# Densities of states near the Fermi level in a set of crystals of space group R3m that contain selenium

The following table gives the densities of states near the Fermi level for 11 crystals of space group R3m that contain selenium. The values are results of LDA (VWN) calculations run in FLEUR. The underlying structures are those obtained from an earlier relaxation with PBE+D3(BJ). Unlike the other columns, the mean atomic mass is derived from the formula alone and not from the calculations.

```
crystal    DOS within 0.2 eV of the Fermi level (states/eV per atom)  mean atomic mass (u)
NbSeS                                                           0.89                  68.0
NbSe2                                                           0.87                  83.6
AuSbSeS                                                         0.71                 107.4
ReSeS                                                           0.68                  99.1
GeBiSbSe4                                                       0.39                 102.8
InGeSbSe4                                                       0.37                  89.3
SnSeS                                                           0.34                  76.6
Ga2TeSe2                                                        0.30                  85.0
AuBiSeS                                                         0.26                 129.2
Al2TeSe2                                                        0.21                  67.9
GaTlTeSe                                                        0.14                 120.2
```

Within this set, the mean atomic mass shows no evident dependence on the density of states near the Fermi level. Among the entries, NbSeS has the highest density of states near the Fermi level, at 0.89 states/eV per atom, and GaTlTeSe has the lowest density of states near the Fermi level, at 0.14 states/eV per atom. For the rest of the table the mean density of states near the Fermi level is 0.56 states/eV per atom, whereas for the 3 crystals that contain tellurium it is 0.22 states/eV per atom.